**Crystals of space group R3m: minimum direct gap and formation energy**

This file holds minimum direct gap and formation energy for 12 crystals of space group R3m. The values come from PBEsol calculations run in VASP 6.6.1. Unlike the other values, the mean atomic mass does not come from the calculations. It is fixed by the formula.

```
crystal      mean atomic mass (u)  minimum direct gap (eV)  formation energy (eV/atom)
Ge4SnTe5                   104.72                      0.5                     -0.1300
CdPbTe2                    143.70                      1.3                     -0.2174
Ge4SnTe2S3                  76.06                      0.3                     -0.2094
Mg2Zn3Se2S3                 49.89                      1.8                     -0.9556
ZrSnS3                      61.22                      1.4                     -1.0049
Zn5SeS4                     53.41                      1.6                     -0.7764
RbYBr2Cl2                   67.51                      4.1                     -2.0643
Ga5AsP4                     54.74                      1.3                     -0.3812
CuBiTeSe                   119.77                      0.8                     -0.0053
BaAsH                       71.09                      1.0                     -0.7481
CuAsS2                      50.65                      1.0                     -0.0551
MgCd3Te4                   108.99                      0.9                     -0.4883
```

CuBiTeSe has the highest formation energy in the table, -0.0053 eV/atom. RbYBr2Cl2 has the lowest formation energy, -2.0643 eV/atom. The table shows a trend. Where the formation energy is higher, the minimum direct gap is mostly smaller. The trend does not hold for CdPbTe2 and BaAsH. Formation energy: -0.2174 eV/atom for CdPbTe2, -0.7481 eV/atom for BaAsH. Minimum direct gap: 1.3 eV for CdPbTe2, 1.0 eV for BaAsH. So CdPbTe2 has the higher formation energy, but its minimum direct gap is larger.